## Point defects in crystals that contain oxygen and their calculated maximum gap near the Fermi level and maximum atomic spin moment

The following table summarises the maximum gap near the Fermi level and maximum atomic spin moment of 12 point defects in crystals that contain oxygen, each calculated with PBEsol as implemented in GPAW.

```
crystal    crystal structure                                             defect  max. gap near the Fermi level (eV)  max. spin moment of an atom (μB)
AlFeBi2O6                 R3                Fe-on-Al antisite, cell of 40 atoms                               0.204                              3.92
CrInO3                   R3c                         Co-doped, cell of 40 atoms                               0.466                              2.68
LuH3O3                  P6_3                         Ti-doped, cell of 28 atoms                               3.619                              0.79
Nb2O5                      –  Nb vacancy (5-fold site), sheet, cell of 27 atoms                               1.616                              0.42
V2O5                    Pmmn                        V vacancy, cell of 27 atoms                               0.434                              0.36
TiO2                  P3_121                         Cl-doped, cell of 27 atoms                               3.413                              0.23
LaYO3                   P3m1                         Pb-doped, cell of 30 atoms                               2.848                              0.18
VPO5                    C2/m                        V vacancy, cell of 27 atoms                               1.436                              0.16
Na2MgC2O6                R-3                       Mg vacancy, cell of 43 atoms                               4.669                              0.09
LuYTa2O8                  P2                         Ti-doped, cell of 24 atoms                               3.616                              0.08
Zr3HfO8                 Amm2                         La-doped, cell of 24 atoms                               3.994                              0.07
Na2WO4                spinel                       Na vacancy, cell of 27 atoms                               4.966                              0.06
```

At the two ends of the range in maximum atomic spin moment are the Fe-on-Al antisite in AlFeBi2O6, with 3.92 μB, and the Na vacancy in Na2WO4, with 0.06 μB. Looking down the table, one sees that the maximum gap near the Fermi level mostly runs opposite to the maximum atomic spin moment: crystals with a larger maximum atomic spin moment usually have a smaller maximum gap near the Fermi level. A comparison of Ti-doped LuH3O3 with the V vacancy in VPO5 runs against this tendency: Ti-doped LuH3O3 has a larger maximum atomic spin moment (0.79 μB against 0.16 μB), and yet its maximum gap near the Fermi level, 3.619 eV, is larger than the 1.436 eV of the V vacancy in VPO5.